## Calculated elastic constant C44, Fermi velocity, longitudinal speed of sound and Debye temperature of crystals that contain titanium

Listed here are 14 crystals that contain titanium together with their elastic constant C44, Fermi velocity, longitudinal speed of sound and Debye temperature. The calculations used PBE as implemented in CP2K.

| crystal | structure | C44 (GPa) | mean Fermi velocity (×10⁵ m/s) | longitudinal speed of sound (km/s) | elastic Debye temperature (K) |
|---|---|---|---|---|---|
| TiTaC2 | P4/mmm | 196.0 | 6.94 | 7.7 | 705.35 |
| TiTaGe2 | R-3m | 96.8 | 4.02 | 4.8 | 310.31 |
| TiAl3 | I4/mmm | 91.7 | 4.61 | 8.1 | 665.68 |
| TiTaRu2 | Heusler | 88.2 | 3.39 | 5.4 | 345.57 |
| TiNbPC | P4/mmm | 88.0 | 5.84 | 8.0 | 649.19 |
| TiNbRu2 | Heusler | 77.4 | 3.30 | 5.8 | 360.96 |
| Ti2PtMo | Heusler | 77.0 | 3.45 | 5.6 | 395.50 |
| Ti3Zn | Cu3Au type | 60.8 | 1.86 | 5.8 | 412.66 |
| Ti3Hg | Cu3Au type | 60.4 | 2.11 | 4.7 | 314.03 |
| Ti2NbPt | Heusler | 58.4 | 2.74 | 5.2 | 345.28 |
| TiNiSb | half-Heusler | 56.1 | 2.44 | 5.3 | 358.77 |
| TiW2 | I4/mmm | 52.2 | 4.25 | 4.6 | 284.35 |
| Ti3Ag | Cu3Au type | 12.3 | 1.48 | 4.7 | 212.10 |
| TiAl2 | fluorite | 6.8 | 4.12 | 5.3 | 198.49 |

- Crystals with a higher Debye temperature mostly have a higher longitudinal speed of sound as well.
- The trend does not hold for Ti3Hg and TiAl2. Although the Debye temperature of Ti3Hg is higher (314.03 K versus 198.49 K), its longitudinal speed of sound is lower (4.7 km/s versus 5.3 km/s).
- TiTaC2 and TiAl2 mark the two ends of the range in Debye temperature, with 705.35 K and 198.49 K.